Calculations with PBEsol in the unnamed code give the Young's modulus and elastic constant C33 of the 11 crystals that contain oxygen collected in the table. These calculations cannot tell us whether every crystal listed can be made in practice, and several exist only on paper.

| crystal | Young's modulus (GPa) | C33 (GPa) |
|---|---|---|
| SnSiO4 (P-42_1m) | 325.5 | 550.9 |
| ScAlGaInO6 (R3) | 234.0 | 302.9 |
| BaTiO3 (P6_3/mmc) | 209.1 | 312.6 |
| Ba2VInO6 (P4/mmm) | 205.8 | 233.8 |
| InIrO4 (I4_1md) | 160.2 | 395.7 |
| Ba3Sc2O6 (I4/mmm) | 124.5 | 164.9 |
| MgZnO2 (R3m) | 114.9 | 220.7 |
| Sr3BPO3 (P6_3/mmc) | 98.5 | 80.9 |
| HfZn4SiO8 (I-4) | 84.6 | 154.7 |
| LaAgO2 (R-3m) | 67.3 | 195.1 |
| HfTiO4 (P6_3) | 44.0 | 113.7 |

Crystals with a higher Young's modulus mostly have a higher elastic constant C33 as well. The tendency has exceptions. One is ScAlGaInO6, which has a higher Young's modulus than InIrO4 (234.0 GPa against 160.2 GPa) but an elastic constant C33 of 302.9 GPa, lower than the 395.7 GPa of InIrO4. Sr3BPO3 and LaAgO2 also run against the tendency. Although the Young's modulus of Sr3BPO3 is higher (98.5 GPa, compared with 67.3 GPa for LaAgO2), its elastic constant C33 is lower, at 80.9 GPa as opposed to 195.1 GPa.